For 14 crystals that contain germanium, the shear modulus and maximum zone-centre phonon frequency without LO shift were calculated with PET-OMat-S. The program used was UPET. The table below shows the results.

```
crystal                shear modulus (GPa)  max. phonon at Γ, no LO shift (cm⁻¹)
Si7GeC8 (P3m1)                      178.37                                 903.7
Ge3C (P2/m)                          45.01                                 867.4
Si3Ge (P-4m2)                        57.39                                 480.4
NiPtSiGe (Pmm2)                      45.28                                 373.4
TaSi3Ge4 (P-43m)                     26.95                                 353.8
ZrFe2Ge2 (I4/mmm)                    50.80                                 338.6
YMgGe (P6_3/mmc)                     42.29                                 304.3
Mn2FeGe (Ama2)                       70.62                                 299.4
Mn6GePb (P4/mmm)                     60.69                                 279.3
MgNi2AgGe2 (Pmn2_1)                  20.38                                 258.6
Ta2NbGe3 (P-3m1)                     41.50                                 243.1
GeSnSeS (R3m)                        20.85                                 222.8
GeSn (wurtzite)                      26.82                                 219.9
BaSrGe (half-Heusler)                 9.99                                 106.0
```

Si7GeC8 has the highest shear modulus, 178.37 GPa. BaSrGe has the lowest, 9.99 GPa. When the crystals are compared by maximum zone-centre phonon frequency without LO shift, those with a higher maximum zone-centre phonon frequency without LO shift mostly also have a higher shear modulus. Compare Ge3C and Mn2FeGe. Ge3C has the higher maximum zone-centre phonon frequency without LO shift, 867.4 cm⁻¹ against 299.4 cm⁻¹. Its shear modulus, however, is lower: 45.01 GPa against 70.62 GPa. The mean shear modulus is 77.00 GPa for the 4 crystals that contain silicon and 38.90 GPa for the crystals that do not.